Below are 7 sheets that contain hafnium. For each one, the table gives density of states near the Fermi level, mean nearest-neighbour distance and energy above the bulk. The values come from rVV10 calculations in the unnamed plane-wave code.

\begin{tabular}{lrrrr}
\hline
crystal & form & DOS within 0.2 eV of the Fermi level (states/eV per atom) & mean nearest-neighbour distance (Å) & energy above the bulk (J/m²) \\
\hline
HfTaNb2S8 & 2 layers & 0.39 & 2.50 & 0.5 \\
ZrHfV2Se8 & 2 layers & 0.49 & 2.59 & 0.4 \\
HfTi2Se6 & single layer & 0.31 & 2.61 & 0.4 \\
HfTiSe4 & 3 layers & 0.19 & 2.62 & 0.4 \\
ZrHfTeS3 & 5 layers & 0.12 & 2.63 & 0.4 \\
Hf2Te3S & 2 layers & 0.20 & 2.73 & 0.3 \\
ZrHfTe2Se2 & 2 layers & 0.14 & 2.78 & 0.4 \\
\hline
\end{tabular}

Sort the crystals by density of states near the Fermi level. The mean nearest-neighbour distance then mostly falls along the list. So a higher density of states near the Fermi level tends to go with a smaller mean nearest-neighbour distance. ZrHfV2Se8 and HfTaNb2S8 are one exception. The density of states near the Fermi level of ZrHfV2Se8 is higher (0.49 states/eV per atom against 0.39 states/eV per atom). But its mean nearest-neighbour distance is larger (2.59 Å against 2.50 Å). The density of states near the Fermi level ranges from 0.12 states/eV per atom for ZrHfTeS3 to 0.49 states/eV per atom for ZrHfV2Se8.